Here are minimum optical phonon frequency, elastic constant C33 and elastic constant C12 for 6 crystals that contain arsenic. All values come from PET-OMAD-S calculations run in UPET.

```
crystal,min. optical phonon at Γ (cm⁻¹),C33 (GPa),C12 (GPa)
Al2InAsN2 (I-4m2),116.78,163,82.04
Nb2AsC (P6_3/mmc),107.76,346,108.00
GaIn2BAs4 (I-4),60.17,97,52.32
In3SbAs2 (I-4m2),41.07,66,22.99
Al3InSb2As2 (P-4m2),53.19,80,21.35
In4SbAs3 (I-42m),47.25,72,40.50
```

In most cases the crystal with the higher elastic constant C33 also has the higher elastic constant C12. Al3InSb2As2 and In3SbAs2 don't fit this. The elastic constant C33 of Al3InSb2As2 is higher (80 GPa vs. 66 GPa), but its elastic constant C12 of 21.35 GPa is lower than the 22.99 GPa of In3SbAs2. Among the crystals, 3 contain antimony. Their mean elastic constant C12 is 28.28 GPa, against 80.79 GPa for the remaining ones.